Table of density of states near the Fermi level, distance to the site's neighbours and change in volume per atom: point defects in crystals that contain copper

This table holds calculated density of states near the Fermi level, distance to the site's neighbours and change in volume per atom for 11 point defects in crystals that contain copper. The method is PBEsol, and the program is Quantum ESPRESSO.

```
crystal    crystal structure                                             defect  DOS within 0.4 eV of the Fermi level (states/eV per atom)  mean distance to neighbours (Å)  change in volume (%)
MgCuSi                 P-62m                                           16.7% Mn                                                      0.357                             2.87                -3.654
Nb2AlCu                 Pmmm      25% Zn, +1% biaxial strain in the (001) plane                                                      0.609                             2.82                 0.959
Al7Cu2Ru5             P4/mmm                                           14.3% Ge                                                      0.437                             2.74                 0.534
Ti3Al2Cu2               I4mm                                             25% Pt                                                      0.748                             2.73                 1.746
Zn4Ni3Cu              I4/mmm  8.33% Ag, +1.6% biaxial strain in the (001) plane                                                      0.401                             2.63                 1.911
Al4CuRh                 I422                         Au-doped, cell of 24 atoms                                                      0.390                             2.62                 1.400
LaCuSi              P6_3/mmc                         Pb-doped, cell of 24 atoms                                                      0.629                             2.62                 2.869
MgCuSn          half-Heusler                         Al-doped, cell of 24 atoms                                                      0.311                             2.58                -1.136
Cu                       fcc                         Ni-doped, cell of 27 atoms                                                      0.297                             2.51                -0.271
BeCu3O4                 P3m1                                              25% N                                                      0.603                             1.87                 2.996
MgCu2O3                 Pmmn                                           12.5% Fe                                                      0.405                             1.86                 0.954
```

Crystals with a larger change in volume per atom mostly have a higher density of states near the Fermi level as well. Against this tendency, the change in volume per atom of Zn4Ni3Cu with 8.33% Ag exceeds that of Nb2AlCu with 25% Zn (1.911 % against 0.959 %), while its density of states near the Fermi level is lower: 0.401 states/eV per atom against 0.609 states/eV per atom. The 3 crystals that contain magnesium have a mean change in volume per atom of -1.279 %. The others average 1.518 %. Change in volume per atom barely separates Nb2AlCu with 25% Zn from MgCu2O3 with 12.5% Fe (0.959 %, 0.954 %). Density of states near the Fermi level does: 0.609 states/eV per atom against 0.405 states/eV per atom.